VASP 6.6.1 calculations at the r2SCAN level gave the net spin moments per atom of the 7 crystals of space group R-3 listed here. Structure relaxation was done separately, with PBE+U. No calculation enters the mean atomic mass, which follows from the formula.

```
crystal	mean atomic mass (u)	net moment per atom (μB)
NiHgC2O6	38	0.2
Mn4ZnFe3O12	32	1.5
BaNi2As2O8	41	0.0
BaV2Mn2O8	37	0.0
Ni7SnO12	36	0.4
VCuAg6F12	49	0.0
Ti2Mn6AgO13	34	1.1
```

Net spin moment per atom and mean atomic mass mostly move in opposite directions here. One exception: NiHgC2O6 has a larger net spin moment per atom than BaV2Mn2O8 (0.2 μB against 0.0 μB), while its mean atomic mass is higher (38 u against 37 u).